Minimum optical phonon frequency, formation energy and shear modulus for a set of crystals that contain ruthenium

Using SevenNet with SevenNet-l3i5, we calculated the minimum optical phonon frequency, formation energy and shear modulus of 9 crystals that contain ruthenium. The results are tabulated here. The mean atomic mass is not a calculated result but follows from the formula.

| crystal | structure | min. optical phonon at Γ (cm⁻¹) | formation energy (eV/atom) | shear modulus (GPa) | mean atomic mass (u) |
|---|---|---|---|---|---|
| RuGe3O8 | Immm | 137.9 | −1.3979 | 111.1 | 37 |
| Al3NiPtRu | P4mm | 60.8 | −0.8166 | 39.7 | 73 |
| TiNbAl2Ru4 | R-3m | 82.8 | −0.7253 | 61.9 | 75 |
| MgZrAlRu | F-43m | 80.2 | −0.2807 | 12.7 | 61 |
| CoNi2RuB4 | Pm | 116.3 | −0.2597 | 69.0 | 40 |
| YGaRu3Bi | P-6m2 | −48.4 | −0.0823 | 33.9 | 112 |
| Co5NiRu | Cm | 104.0 | 0.0448 | 88.6 | 65 |
| GaRu6Sn | P-6m2 | −26.8 | 0.1012 | 15.6 | 99 |
| Ni2Cu2Ru | C2/m | 136.4 | 0.1488 | 55.7 | 69 |

In general, minimum optical phonon frequency and shear modulus rise together in this set. This does not hold for MgZrAlRu and YGaRu3Bi: MgZrAlRu has the higher minimum optical phonon frequency (80.2 cm⁻¹ against −48.4 cm⁻¹), but its shear modulus is lower (12.7 GPa against 33.9 GPa). Any negative frequency in this table represents an imaginary phonon mode. Such modes indicate that the structure is unstable in its present form. Whether each of these crystals can be synthesised is not settled by such calculations. Some of them exist only on paper.